The values in this table are calculated effective electron mass and formation energy for 17 crystals of space group C2/m that contain oxygen, obtained with r2SCAN as implemented in the unnamed plane-wave code. Mean atomic masses come from the formulas, not from the calculations.

| crystal | electron mass (mₑ) | mean atomic mass (u) | formation energy (eV/atom) |
|---|---|---|---|
| Bi4AsIO4 | 0.17 | 110 | -0.914 |
| ZnCdHgO3 | 0.26 | 71 | -1.026 |
| MgBi2O6 | 0.22 | 60 | -1.197 |
| LaGa2Ag3O6 | 0.40 | 58 | -1.648 |
| NaBiO3 | 0.39 | 56 | -1.239 |
| Ti3Pb2O8 | 1.43 | 53 | -2.708 |
| Cd2Sb2O7 | 0.28 | 53 | -1.365 |
| ZnSnO3 | 0.22 | 46 | -1.726 |
| GdGa3O6 | 0.32 | 46 | -2.404 |
| SiGeSn2O8 | 0.27 | 39 | -2.022 |
| Al2GaInCu4O8 | 0.57 | 39 | -1.801 |
| Mg4ZrHfO8 | 1.20 | 35 | -3.241 |
| SnSiO4 | 0.55 | 35 | -2.174 |
| Ca3Nb2O8 | 0.66 | 33 | -3.123 |
| Li2GaInO4 | 0.38 | 33 | -2.030 |
| Ca2Ge3O8 | 0.39 | 33 | -2.364 |
| Mg4Zn3O7 | 0.31 | 29 | -2.359 |

The effective electron mass is largest for Ti3Pb2O8 (1.43 mₑ) and smallest for Bi4AsIO4 (0.17 mₑ). A larger effective electron mass is, as a rule, accompanied by a lower formation energy. The tendency does not hold for Al2GaInCu4O8 and GdGa3O6. Although the effective electron mass of Al2GaInCu4O8, 0.57 mₑ, is larger than that of GdGa3O6, 0.32 mₑ, its formation energy of -1.801 eV/atom is higher than the -2.404 eV/atom of GdGa3O6. The same holds for LaGa2Ag3O6 and Mg4Zn3O7: although the effective electron mass of LaGa2Ag3O6 is larger, at 0.40 mₑ against 0.31 mₑ for Mg4Zn3O7, the formation energy of LaGa2Ag3O6 is higher, at -1.648 eV/atom against -2.359 eV/atom.